## Computed density and mean nearest-neighbour distance of crystals that contain silicon

For 19 crystals that contain silicon, we calculated the density and mean nearest-neighbour distance with PBEsol, using VASP. The results are collected in the table. You do not need a calculation for the mean atomic mass: it is determined by the formula alone.

\begin{tabular}{lrrr}
\hline
crystal & density (g/cm³) & mean atomic mass (u) & mean nearest-neighbour distance (Å) \\
\hline
Si3GeO8 (P-4) & 2.58 & 23.74 & 1.64 \\
LiCo2Si (Heusler) & 6.44 & 38.22 & 2.34 \\
ZnHgSi2B4C2 (Pm) & 5.00 & 38.94 & 1.87 \\
HfSiGe2O8 (P3) & 3.45 & 39.99 & 1.70 \\
NbV2Si6 (C222) & 5.09 & 40.37 & 2.49 \\
Si3Ge2 (R3m) & 3.62 & 45.90 & 2.38 \\
HfTi7Si8 (Fmmm) & 5.28 & 46.14 & 2.61 \\
Ti7TaSi8 (Pmmm) & 5.38 & 46.29 & 2.60 \\
Si3Ge4Sn (R3m) & 4.47 & 61.69 & 2.42 \\
CoPdSi (P6\_3/mmc) & 8.89 & 64.48 & 2.41 \\
ZnCu2SiSe4 (I-42m) & 5.35 & 67.06 & 2.35 \\
Zr2NiPtSi4 (Cmc2\_1) & 7.34 & 68.57 & 2.49 \\
Si2Ge2PbC (Imm2) & 5.57 & 70.11 & 2.22 \\
TiTaSi2 (P2\_1/m) & 8.02 & 71.25 & 2.47 \\
HfCoPdSi2 (I-4m2) & 9.39 & 80.00 & 2.42 \\
Pd6Si2Ge (P-62c) & 10.01 & 85.26 & 2.47 \\
TaSiGe (P3\_212) & 10.35 & 93.89 & 2.61 \\
Ag2HgSiTe2SeO (Cm) & 6.32 & 99.32 & 2.24 \\
Pd3Pt2RuSi3 (Pm) & 11.67 & 99.42 & 2.41 \\
\hline
\end{tabular}

If you compare the mean atomic mass and the density column, you will see that a higher mean atomic mass mostly goes with a higher density. Si3Ge4Sn and LiCo2Si go against this tendency. The mean atomic mass is 61.69 u for Si3Ge4Sn and 38.22 u for LiCo2Si, so it is higher for Si3Ge4Sn, but the density of Si3Ge4Sn is lower: 4.47 g/cm³ compared with 6.44 g/cm³. Although the atoms of Si3Ge4Sn are heavier than those of LiCo2Si, they occupy more space (22.94 Å³ per atom against 9.86 Å³). Since density is mean atomic mass over volume per atom, this explains why Si3Ge4Sn has the lower density. The density ranges from 2.58 g/cm³ for Si3GeO8 to 11.67 g/cm³ for Pd3Pt2RuSi3. If you split the table into the 4 crystals that contain palladium and the rest, the mean density is 9.99 g/cm³ for the first group and 5.62 g/cm³ for the second. A close mean atomic mass does not mean a close density. For Ag2HgSiTe2SeO, the mean atomic mass is 99.32 u and the density 6.32 g/cm³, for Pd3Pt2RuSi3 the mean atomic mass is 99.42 u and the density 11.67 g/cm³.